Films with (110) faces: band gap, mean nearest-neighbour distance and ionisation energy

Below are calculated band gap, mean nearest-neighbour distance and ionisation energy for 15 films with (110) faces. The values come from r2SCAN calculations run in the unnamed plane-wave code.

| crystal | crystal structure | film | band gap (eV) | mean nearest-neighbour distance (Å) | ionisation energy (eV) |
|---|---|---|---|---|---|
| LiF(110) | rock salt | 9.9 Å | 6.95 | 1.9311 | 7.555 |
| YTaO4(110) | C2/c | 9.5 Å | 4.43 | 1.9531 | 5.494 |
| Bi2SeO6(110) | Ccce | 8.0 Å | 3.14 | 1.8853 | 6.871 |
| MgZnTe2(110) | I-42d | 15.5 Å | 2.60 | 2.6609 | 5.754 |
| Ba2Sn3O8(110) | C2/m | 11.4 Å | 2.56 | 2.1174 | 5.095 |
| BSbO4(110) | I4_1/amd | 4.4 Å | 2.09 | 1.5999 | 8.407 |
| NiWO4(110) | P2/c | 7.1 Å | 1.61 | 1.8609 | 7.723 |
| HgZnTe2(110) | I-42d | 8.9 Å | 1.47 | 2.6540 | 5.299 |
| ZnO(110) | P4_2/mnm | 13.7 Å | 1.42 | 1.9099 | 6.055 |
| Sc4InN5(110) | I4/mmm | 6.8 Å | 1.37 | 2.2059 | 3.939 |
| BeSnAs2(110) | I-42d | 4.0 Å | 1.04 | 2.2941 | 5.370 |
| InAs(110) | zinc blende | 15.1 Å | 0.78 | 2.6308 | 5.079 |
| Cd2Ge2As3N(110) | – | 8 Å, N at the surface | 0.78 | 2.2102 | 5.097 |
| Be5Sn5Sb4P6(110) | – | 10 Å, Sb at the surface | 0.60 | 2.2820 | 4.772 |
| NbVO4(110) | I4_1md | 7.0 Å | 0.47 | 1.8982 | 5.382 |

Crystals with a higher ionisation energy tend to have a smaller mean nearest-neighbour distance. The trend does not hold for MgZnTe2(110) compared with Ba2Sn3O8(110). With an ionisation energy of 5.754 eV against 5.095 eV, MgZnTe2(110) still has the larger mean nearest-neighbour distance, 2.6609 Å against 2.1174 Å.